Using VASP 6.6.1 with PBEsol, the density and density of states near the Fermi level were calculated for 18 crystals of four elements, and the table below gives the values. Derived from the formula alone, the mean atomic mass is not a calculated result.

```
crystal	structure	mean atomic mass (u)	density (g/cm³)	DOS within 0.2 eV of the Fermi level (states/eV per atom)
MgTi6AlC2	P4/mmm	36.25	4.13	0.58
HfNbRuN3	P3m1	69.08	11.07	0.34
AgPt2SbO4	Immm	85.47	10.89	0.82
Al6CoNiRu	P3m1	42.29	4.58	0.52
Li2TaNbSe6	P4/m	76.16	5.66	0.26
In2Ag2Au3Si3	Pm	112.05	10.00	0.32
La2AlCoO6	P4/mmm	45.97	7.11	0.34
Re6SiGeC2	P4/mmm	124.20	15.61	0.98
Ti2Nb3CN4	Immm	44.25	7.24	0.42
MnCdFePb	P4mm	107.60	10.27	0.88
Ag4AuPdSn2	Pm	121.54	11.41	0.31
Re6GePbC2	P4/mmm	142.11	17.00	0.99
Pd2PtRuGe4	Pm	99.94	10.63	0.35
La2AuIrSi2	Imm2	120.53	9.13	0.66
TiTa2NbC4	P2/m	68.84	10.65	0.34
LiCdPtSn	F-43m	108.28	10.44	0.26
Hf2Ti3CN4	I4mm	56.86	9.11	0.36
KLiMoCl6	F-43m	39.41	2.68	0.50
```

The density spans from 2.68 g/cm³ for KLiMoCl6 up to 17.00 g/cm³ for Re6GePbC2. In most cases, a crystal with a higher density also has a higher mean atomic mass. Compared with La2AuIrSi2, HfNbRuN3 has the higher density (11.07 g/cm³ against 9.13 g/cm³). Even so, its mean atomic mass is lower: 69.08 u against 120.53 u. Density equals mean atomic mass over volume per atom. For La2AuIrSi2, the volume per atom is 21.909 Å³, compared with 10.365 Å³ for HfNbRuN3, and this outweighs the heavier atoms, so La2AuIrSi2 is less dense. Likewise, AgPt2SbO4 has a higher density than In2Ag2Au3Si3 (10.89 g/cm³ versus 10.00 g/cm³), while its mean atomic mass is lower, with 85.47 u for AgPt2SbO4 against 112.05 u for In2Ag2Au3Si3. In the comparison of In2Ag2Au3Si3 and AgPt2SbO4, the heavier atoms belong to In2Ag2Au3Si3, yet the lower density does too. Its atoms take up more room (18.608 Å³ against 13.035 Å³), and that accounts for the difference. Averaged over the 3 crystals that contain germanium, the density is 14.41 g/cm³. For the remaining crystals the mean is 8.29 g/cm³. Calculations of this kind do not show whether all of these crystals can be made, and some of them exist only on paper.